For this exercise we take 12 point defects in crystals that contain oxygen and tabulate their maximum atomic spin moment, distance to the site's neighbours and change in volume per atom, values that were calculated with PBE using VASP.

| crystal | crystal structure | defect | max. spin moment of an atom (μB) | mean distance to neighbours (Å) | change in volume (%) |
|---|---|---|---|---|---|
| ZrTiNi2O6 | R3 | Sb-doped, cell of 40 atoms | 1.522 | 2.2466 | 3.93 |
| BaSrRu2O6 | Imm2 | 8.33% N | 1.337 | 1.8185 | −0.28 |
| LaYNb2O8 | C2 | H-doped, cell of 24 atoms | 0.633 | 1.9216 | −1.13 |
| MgZn2CdO4 | Pm | 12.5% Cu | 0.581 | 2.0480 | −0.13 |
| MgZnO2 | R-3m | Cu-doped, −1.6% biaxial strain in the (0001) plane, cell of 28 atoms | 0.565 | 2.1379 | 0.30 |
| Al2O3 | R-3 | 6.25% Ge | 0.368 | 2.0717 | 3.20 |
| AlCuSnO4 | Imma | 12.5% N | 0.339 | 1.8920 | −0.37 |
| TiSi2O6 | C222 | Bi-doped, cell of 36 atoms | 0.154 | 2.1269 | 2.20 |
| CaCu2O2 | I4_1/amd | 12.5% N | 0.153 | 1.8271 | −0.08 |
| MgZnW2O8 | P2 | Ta-doped, cell of 24 atoms | 0.108 | 2.0226 | 0.91 |
| Al3GaO6 | R-3 | Cd-doped, cell of 40 atoms | 0.099 | 2.1966 | 2.78 |
| IrRu3O8 | Pmmm | Cr-doped, cell of 24 atoms | 0.001 | 1.9539 | −1.00 |

The maximum atomic spin moment is largest for Sb-doped ZrTiNi2O6, at 1.522 μB, and smallest for Cr-doped IrRu3O8, at 0.001 μB. No clear connection between the maximum atomic spin moment and the distance to the site's neighbours can be read from these values.